The table lists the density of states near the Fermi level and volume per atom of 17 crystals of three elements. All values were calculated with rev-vdW-DF2 in CP2K.

```
crystal   structure  DOS within 0.2 eV of the Fermi level (states/eV per atom)  volume per atom (Å³)
ZrHf3N4      P4/mmm                                                      0.297                  11.7
ZrWC2         P-6m2                                                      0.652                  11.8
RbNb2O5        Cmmm                                                      0.217                  12.9
LuFe2Si2     I4/mmm                                                      0.920                  14.3
TiTaSi4        F222                                                      0.268                  14.5
RhIrMo6        Pm-3                                                      1.273                  15.3
Pt2SiGe      Pmc2_1                                                      0.246                  16.2
Ta2SiGe        Pmmm                                                      0.428                  16.4
ZrVW           Imma                                                      1.142                  17.3
BaFe2P2      I4/mmm                                                      0.520                  17.9
SrFe2As2     I4/mmm                                                      0.661                  18.2
Al3InAs4       P2/m                                                      0.315                  20.3
ZrTaSe2       P-6m2                                                      0.975                  21.7
GePb5C4         R3m                                                      0.187                  22.4
GeSn2C        P-4m2                                                      0.147                  23.0
LiCdBi       P4/nmm                                                      0.386                  24.2
SnSeS        P6_3mc                                                      0.442                  24.2
```

The range of density of states near the Fermi level runs from 0.147 states/eV per atom for GeSn2C up to 1.273 states/eV per atom for RhIrMo6. Sorting by volume per atom leaves the density of states near the Fermi level scattered without a visible pattern.

In the table, 4 crystals contain germanium. Their mean density of states near the Fermi level is 0.252 states/eV per atom, compared with 0.621 states/eV per atom for the rest. Compare LuFe2Si2 and TiTaSi4. Their volume per atom is nearly equal, 14.3 Å³ and 14.5 Å³, while their density of states near the Fermi level clearly differs, 0.920 states/eV per atom and 0.268 states/eV per atom.